### Transverse speed of sound and elastic constant C13 for a set of crystals that contain niobium

For 16 crystals that contain niobium, transverse speed of sound and elastic constant C13 were computed with UPET 0.3.1 at the PET-OMAD-S level and are collected below.

```
crystal     structure  transverse speed of sound (km/s)  C13 (GPa)
TiNb2Mo3N6       P3m1                             4.793      208.3
TiNbIr6         P-6m2                             2.981      177.9
Nb3CN             R3m                             3.056      177.8
Hf2NbCN2         P3m1                             3.690      174.6
Nb2CuRu        P4/mmm                             2.148      170.5
TaNbCN           P31m                             3.779      161.4
Nb2Mo       CdI2 type                             2.264      159.0
NbNi3          I4/mmm                             3.243      155.6
Ta2Nb       CdI2 type                             1.460      147.3
TaNb2MoC2        P3m1                             2.843      140.6
TaNbCN         P4/mmm                             3.647      136.7
TiNb3Si2C6       P3m1                             3.621      132.9
NbVC2          P4/mmm                             4.727      130.7
NbGaC2           P3m1                             2.838      102.9
Li2NbF6         P-31m                             2.893       46.2
NbAl3          I4/mmm                             4.303       35.8
```

We see no systematic dependence of elastic constant C13 on transverse speed of sound here. The transverse speed of sound barely separates TaNb2MoC2 (2.843 km/s) from Li2NbF6 (2.893 km/s), whereas the elastic constant C13 does (140.6 GPa versus 46.2 GPa).